Calculated band gap and electron affinity for films that contain lead

Here are 13 films that contain lead with their band gap and electron affinity. The values come from r2SCAN+rVV10 calculations run in the unnamed plane-wave code.

```
crystal            crystal structure    film  band gap (eV)  electron affinity (eV)
K2Ge2Pb2O7(10-10)                P-3  15.0 Å            2.9                    2.17
Ti3Pb2O8(110)                   C2/m   5.3 Å            3.1                    2.76
RbPb2AsBr2(11-20)              P-6m2   4.3 Å            1.6                    2.87
PbS(001)                   rock salt  12.1 Å            1.7                    2.94
Ca2PbO4(010)                    Pbam  19.8 Å            2.0                    3.20
CdPbSeS(11-20)                   R3m   4.2 Å            2.0                    3.34
Pb5Te3Se2(11-20)                R-3m   4.5 Å            1.5                    3.35
PbTe(110)                  rock salt   4.5 Å            1.4                    3.51
PbSe(110)                  rock salt  13.2 Å            1.2                    3.61
Si3PbC4(11-20)                  P3m1   8.1 Å            0.4                    3.98
MoPbO4(001)                   I4_1/a  12.0 Å            2.8                    4.39
CdPbTe2(11-20)                  R-3m   6.7 Å            0.3                    4.47
PbO2(010)                       Pbcn   5.9 Å            0.8                    6.95
```

On the whole, band gap goes down as electron affinity goes up: where the electron affinity is larger, the band gap tends to be smaller. MoPbO4(001) and RbPb2AsBr2(11-20) go against this. MoPbO4(001) has the larger electron affinity of the two (4.39 eV against 2.87 eV), yet its band gap is larger: 2.8 eV against 1.6 eV. PbO2(010) has the largest electron affinity in the table at 6.95 eV, and K2Ge2Pb2O7(10-10) the smallest at 2.17 eV.